Point defects in crystals that contain lanthanum: gap between filled and empty levels, maximum shift of a host atom and defect formation energy

The table below lists the gap between filled and empty levels, maximum shift of a host atom and defect formation energy of 6 point defects in crystals that contain lanthanum, all calculated with PBE in GPAW.

```
crystal    crystal structure                                      defect  gap between filled and empty levels (eV)  max. shift of a host atom (Å)  defect formation energy (eV)
LaPd3Se4               Pm-3n         Pd-on-Se antisite, cell of 32 atoms                                      0.00                           0.10                           2.0
LaAlSi                I4_1md         La-on-Al antisite, cell of 30 atoms                                      0.00                           0.27                           2.5
Li6LaYBi4               P2/m           Li interstitial, cell of 25 atoms                                      0.00                           0.45                           0.7
La2SO2                 P-3m1                 S vacancy, cell of 29 atoms                                      0.32                           0.02                           4.8
La5YO9                  P3m1   O vacancy (site 2 of 9), cell of 44 atoms                                      0.49                           0.09                           6.4
La2TiBiO6                 R3  La vacancy (site 2 of 2), cell of 29 atoms                                      2.17                           1.44                           3.9
```

On average, the gap between filled and empty levels is 0.99 eV for the 3 crystals that contain oxygen and 0.00 eV for the rest. Crystals with a larger gap between filled and empty levels mostly also have a higher defect formation energy. The La vacancy in La2TiBiO6 and the S vacancy in La2SO2 depart from this pattern. The gap between filled and empty levels is larger for the La vacancy in La2TiBiO6 (2.17 eV) than for the S vacancy in La2SO2 (0.32 eV), yet the defect formation energy of the La vacancy in La2TiBiO6, at 3.9 eV, is lower than the 4.8 eV found for the S vacancy in La2SO2.

Every defect is neutral, and the energies count atoms as coming from or going to the pure elements.